Calculations with r2SCAN in the unnamed plane-wave code have now been completed for 11 point defects in crystals that contain yttrium, and the table presents the resulting maximum shift of a host atom, defect formation energy, outward shift of the neighbours and density of states near the Fermi level.

\begin{tabular}{lrrrrrr}
\hline
crystal & crystal structure & defect & max. shift of a host atom (Å) & defect formation energy (eV) & mean outward shift of neighbours (Å) & DOS within 0.4 eV of the Fermi level (states/eV per atom) \\
\hline
YWO4 & Cmmm & W-on-Y antisite, cell of 24 atoms & 0.297 & 6.2 & -0.239 & 0.402 \\
YMgAg & P-62m & Ag-on-Y antisite, cell of 27 atoms & 0.240 & 1.4 & -0.095 & 0.746 \\
Y4TeSe2 & R-3m & Y vacancy (6-fold site), cell of 27 atoms & 0.087 & 0.9 & -0.043 & 0.609 \\
Y3Au4 & R-3 & Au vacancy (site 3 of 3), cell of 27 atoms & 0.305 & 1.9 & -0.024 & 0.616 \\
YMg & P-6m2 & Y vacancy (next to 3 Mg and 9 Y), cell of 23 atoms & 1.034 & 0.9 & -0.015 & 0.946 \\
Y4Sn3 & I-43d & Sn-on-Y antisite, cell of 28 atoms & 0.263 & 4.4 & -0.007 & 0.367 \\
Y2AlSi2 & Immm & Al-on-Y antisite, cell of 35 atoms & 0.086 & 3.2 & -0.006 & 0.391 \\
Y2Al4FeGe2 & I4/mmm & Ge-on-Al antisite, cell of 36 atoms & 0.062 & 0.2 & 0.008 & 0.332 \\
Y8SbAs3Te4 & R-3m & Y vacancy (next to 3 As and 3 Te), cell of 31 atoms & 0.087 & 2.4 & 0.024 & 0.308 \\
YCu & CsCl type & Cu-on-Y antisite, cell of 32 atoms & 0.395 & 2.2 & 0.073 & 0.648 \\
Ba2YCu3O8 & P4/mmm & Cu vacancy (6-fold site), cell of 27 atoms & 0.280 & 5.1 & 0.167 & 0.602 \\
\hline
\end{tabular}

The density of states near the Fermi level ranges from 0.308 states/eV per atom for the Y vacancy in Y8SbAs3Te4 to 0.946 states/eV per atom for the Y vacancy in YMg. The table shows a tendency for maximum shift of a host atom and density of states near the Fermi level to increase together, though not without exceptions. This does not hold for the W-on-Y antisite in YWO4 and the Ag-on-Y antisite in YMgAg. The maximum shift of a host atom is 0.297 Å for the W-on-Y antisite in YWO4 and 0.240 Å for the Ag-on-Y antisite in YMgAg, while the density of states near the Fermi level is 0.402 states/eV per atom and 0.746 states/eV per atom, so the density of states near the Fermi level of the W-on-Y antisite in YWO4 is lower. Likewise, the Sn-on-Y antisite in Y4Sn3 has a larger maximum shift of a host atom than the Y vacancy in Y4TeSe2 (0.263 Å and 0.087 Å, respectively), while the density of states near the Fermi level of the Sn-on-Y antisite in Y4Sn3, 0.367 states/eV per atom, is lower than the value of 0.609 states/eV per atom found for the Y vacancy in Y4TeSe2. The defects are neutral, and their energies refer to atoms exchanged with the pure elements.